The table lists band gap, electron affinity and ionisation energy for 11 films that contain indium, calculated with HSE06 in the unnamed plane-wave code. The calculations use structures relaxed previously with PBE.

\begin{tabular}{lrrrrr}
\hline
crystal & crystal structure & film & band gap (eV) & electron affinity (eV) & ionisation energy (eV) \\
\hline
ScInO3(11-20) & R3c & 8.2 Å & 3.31 & 4.19 & 7.493 \\
ZnAlInO4(11-20) & R3m & 6.6 Å & 3.23 & 3.97 & 7.195 \\
AlInO3(11-20) & R3c & 7.8 Å & 3.15 & 4.36 & 7.518 \\
In2WO6(001) & P4\_2/mnm & 9.6 Å & 2.83 & 2.96 & 5.797 \\
In2AsP(11-20) & R3m & 4.3 Å & 2.35 & 3.32 & 5.669 \\
YScInN3(010) & Imm2 & 4.7 Å & 2.24 & 2.02 & 4.261 \\
AlInCu2O4(11-20) & P-3m1 & 6.2 Å & 1.68 & 3.77 & 5.447 \\
GaIn4As5(100) & Imm2 & 8.6 Å & 1.42 & 3.90 & 5.326 \\
Y3In2N5(11-20) & R-3m & 3.4 Å & 1.38 & 2.65 & 4.030 \\
InCuO2(11-20) & R-3m & 8.4 Å & 1.34 & 3.86 & 5.201 \\
Y2Sc2InN5(100) & C2/m & 9.6 Å & 0.18 & 2.96 & 3.142 \\
\hline
\end{tabular}

AlInO3(11-20) has the highest ionisation energy in the table (7.518 eV), and Y2Sc2InN5(100) has the lowest ionisation energy (3.142 eV). Sorting by band gap roughly sorts by ionisation energy as well, with higher ionisation energies mostly among crystals of larger band gap. An exception: YScInN3(010) has a larger band gap than GaIn4As5(100) (2.24 eV against 1.42 eV), yet its ionisation energy is lower (4.261 eV against 5.326 eV). If the table is split, the 3 crystals that contain yttrium come to a mean ionisation energy of 3.811 eV, the rest to 6.206 eV.